# Films with (110) faces that contain selenium: calculated mean nearest-neighbour distance and electron affinity

The table lists the mean nearest-neighbour distance and electron affinity of 9 films with (110) faces that contain selenium, calculated with r2SCAN in the unnamed code.

| crystal | crystal structure | film | mean nearest-neighbour distance (Å) | electron affinity (eV) |
|---|---|---|---|---|
| CuBSe2(110) | I-42d | 9.3 Å | 2.112 | 3.916 |
| BeSe(110) | zinc blende | 3.7 Å | 2.129 | 2.599 |
| AlAgSe2(110) | I-42d | 6.4 Å | 2.400 | 4.156 |
| PdAsSe(110) | P2_13 | 4.3 Å | 2.404 | 4.887 |
| Cd2SeS(110) | I-42d | 8.4 Å | 2.522 | 4.193 |
| Mg5Zn5Te6Se4(110) | – | 11 Å, Se at the surface | 2.548 | 3.449 |
| InAgSe2(110) | I-42d | 6.4 Å | 2.557 | 4.155 |
| Sn3TeSe3S2(110) | – | 8 Å, Te at the surface | 2.596 | 4.904 |
| PbSe(110) | rock salt | 8.6 Å | 2.861 | 3.416 |

Of the crystals listed, PbSe(110) has the largest mean nearest-neighbour distance (2.861 Å) and CuBSe2(110) the smallest (2.112 Å). The mean nearest-neighbour distance shows no obvious dependence on the electron affinity across the table.